Below are calculated values of the minimum optical phonon frequency and volume per atom for 13 crystals of space group R-3m, obtained with PBEsol in VASP.

| crystal | min. optical phonon at Γ (cm⁻¹) | volume per atom (Å³) |
|---|---|---|
| Na2Li2TeO | -262.3 | 20.220 |
| Ge2TeSe | -79.7 | 23.557 |
| GeSnSe2 | -39.8 | 23.843 |
| LuTlS2 | 43.4 | 23.971 |
| KPt2S3 | 50.2 | 22.822 |
| RbYO2 | 75.7 | 16.730 |
| Ca2IN | 82.1 | 22.095 |
| Ga2AsP | 100.5 | 17.558 |
| SrZrN2 | 101.7 | 14.288 |
| NaYbS2 | 121.2 | 21.262 |
| NaScF4 | 125.0 | 12.109 |
| Sc2AsO | 177.9 | 15.030 |
| TiSiN2 | 277.3 | 8.444 |

The volume per atom and the minimum optical phonon frequency broadly move in opposite directions: a larger volume per atom usually comes with a lower minimum optical phonon frequency. A counterexample is LuTlS2, whose volume per atom (23.971 Å³) is larger than that of Na2Li2TeO (20.220 Å³) but whose minimum optical phonon frequency (43.4 cm⁻¹) is higher than the value for Na2Li2TeO (-262.3 cm⁻¹). Taken as a group, the 3 crystals that contain sulfur average 22.685 Å³ in volume per atom, against 17.387 Å³ for all other entries. At one end of the range sits LuTlS2, whose volume per atom is 23.971 Å³, and at the other end sits TiSiN2, with 8.444 Å³.

For reading the phonon table, a negative frequency is the usual way of writing an imaginary one, and it tells us that the structure is not stable in the form considered here.